# Calculated density, effective hole mass and volume per atom of crystals of space group Cm

This table covers 9 crystals of space group Cm. For each, it gives the density, effective hole mass and volume per atom. We calculated them with r2SCAN in the unnamed plane-wave code.

| crystal | density (g/cm³) | hole mass (mₑ) | volume per atom (Å³) |
|---|---|---|---|
| Al6SbAs3P2 | 3.4 | 0.330 | 23.0 |
| Zn3In3AsP2Te3 | 5.3 | 0.205 | 27.6 |
| Sc2AlGaN4 | 4.9 | 0.453 | 10.2 |
| Al5GaAs3P2N | 3.5 | 0.307 | 19.8 |
| Mg2CdHg3S6 | 5.3 | 0.308 | 24.7 |
| Al2Ga2AsP3 | 3.6 | 0.245 | 21.0 |
| Zn3In3As2PTe3 | 5.4 | 0.484 | 28.1 |
| Al4SbAs3 | 3.9 | 0.301 | 24.4 |
| Si3GeSn2 | 4.4 | 0.123 | 24.9 |

Zn3In3As2PTe3 has the largest effective hole mass in the table, 0.484 mₑ. Si3GeSn2 has the smallest, 0.123 mₑ. We find no clear link between the effective hole mass and the density here. With 0.307 mₑ and 0.308 mₑ, Al5GaAs3P2N and Mg2CdHg3S6 hardly differ in effective hole mass. In density they clearly do, with 3.5 g/cm³ and 5.3 g/cm³.